Point defects in crystals that contain tin: defect formation energy and maximum shift of a host atom

Using SevenNet-l3i5+D3(BJ) in SevenNet, we obtained the defect formation energy and maximum shift of a host atom of 19 point defects in crystals that contain tin. The table shows them.

```
crystal	crystal structure	defect	defect formation energy (eV)	max. shift of a host atom (Å)
ZrSnS4	P-3m1	Zr interstitial, cell of 25 atoms	-2.8	0.430
MgSn3O4	Pmm2	Mg-on-Sn antisite (site 2 of 2), cell of 32 atoms	-1.9	0.184
SiGeSnN4	Cc	Li interstitial, cell of 29 atoms	0.2	0.196
Ge3Sn	P3m1	H interstitial, cell of 33 atoms	0.7	0.405
SnSeS	P3m1	Sn-on-Se antisite, cell of 27 atoms	0.8	0.202
SiSnSe2S2	Pm	S vacancy (next to 1 Si and 2 Sn), cell of 23 atoms	1.0	0.838
SnSiO4	C222_1	Cu interstitial, cell of 25 atoms	1.4	0.151
ZrHfSn2S8	P3m1	S vacancy (site 2 of 8), cell of 35 atoms	1.6	0.676
SnS2	P6_3mc	S vacancy (site 1 of 2), cell of 23 atoms	1.7	0.513
MgSn2Br6	P-31m	Br vacancy, cell of 26 atoms	2.2	0.309
Sn4SeS7	Cm	Se-on-Sn antisite (site 4 of 4), cell of 24 atoms	2.5	0.164
Si3Sn3N8	C2	N vacancy (site 3 of 4), cell of 27 atoms	2.8	0.434
ZrSnSe4	P-3m1	Se vacancy (next to 3 Zr), cell of 23 atoms	3.1	0.151
MgSn2O3	P2_1/m	O vacancy (next to 4 Sn), cell of 23 atoms	3.5	0.415
Si2GeSnO8	Immm	O vacancy (next to 2 Si), cell of 35 atoms	3.7	0.809
GeSnO4	Cmmm	O vacancy (next to 2 Ge and 1 Sn), cell of 23 atoms	3.7	0.812
HfSnS4	P-3m1	Sn-on-Hf antisite, cell of 24 atoms	3.7	0.046
Zn3CdSn2O8	Imm2	Sn interstitial, cell of 29 atoms	3.9	1.739
Mg2GeSnN4	Pc	Ge vacancy, cell of 31 atoms	9.8	0.176
```

The Sn interstitial in Zn3CdSn2O8 has the largest maximum shift of a host atom, 1.739 Å. The Sn-on-Hf antisite in HfSnS4 has the smallest maximum shift of a host atom, 0.046 Å. Defect formation energy and maximum shift of a host atom vary without a clear pattern across the table. Defect energies are for neutral defects, with atoms exchanged with the pure elements.